Here we compare mean nearest-neighbour distance, band gap and density for 13 crystals that contain lithium. The values come from calculations with r2SCAN, run in GPAW 26.7.0.

\begin{tabular}{lrrrr}
\hline
crystal & structure & mean nearest-neighbour distance (Å) & band gap (eV) & density (g/cm³) \\
\hline
Li4SeS & P4/mmm & 2.5202 & 3.48 & 2.288 \\
SrLi2GeS4 & I-42m & 2.3936 & 2.55 & 2.969 \\
K5LiSe3 & P-62m & 2.9335 & 1.84 & 2.304 \\
LiInSe2 & I4/mcm & 2.7632 & 1.79 & 4.853 \\
LiZnP & half-Heusler & 2.4701 & 1.59 & 3.696 \\
LiMg2Tl & Heusler & 2.9880 & 0.00 & 5.254 \\
LiAg & CsCl type & 2.7282 & 0.00 & 6.098 \\
LiAl2Ni & Heusler & 2.5320 & 0.00 & 3.973 \\
LiMgGa2 & P2/m & 2.7863 & 0.00 & 4.146 \\
LiZn2Rh & Heusler & 2.5879 & 0.00 & 7.487 \\
Li2AlRu & F-43m & 2.5839 & 0.00 & 4.437 \\
Li2InAg & Heusler & 2.8002 & 0.00 & 5.810 \\
Li2LaSn & Heusler & 3.0469 & 0.00 & 5.176 \\
\hline
\end{tabular}

Compare the two ends. LiZn2Rh shows the highest density, 7.487 g/cm³. Li4SeS shows the lowest density, 2.288 g/cm³. In most cases, the band gap is smaller when the density is higher. This is a tendency, not a law. Take LiInSe2 and LiAl2Ni. LiInSe2 has the higher density, 4.853 g/cm³ against 3.973 g/cm³. But its band gap is larger, 1.79 eV against 0.00 eV.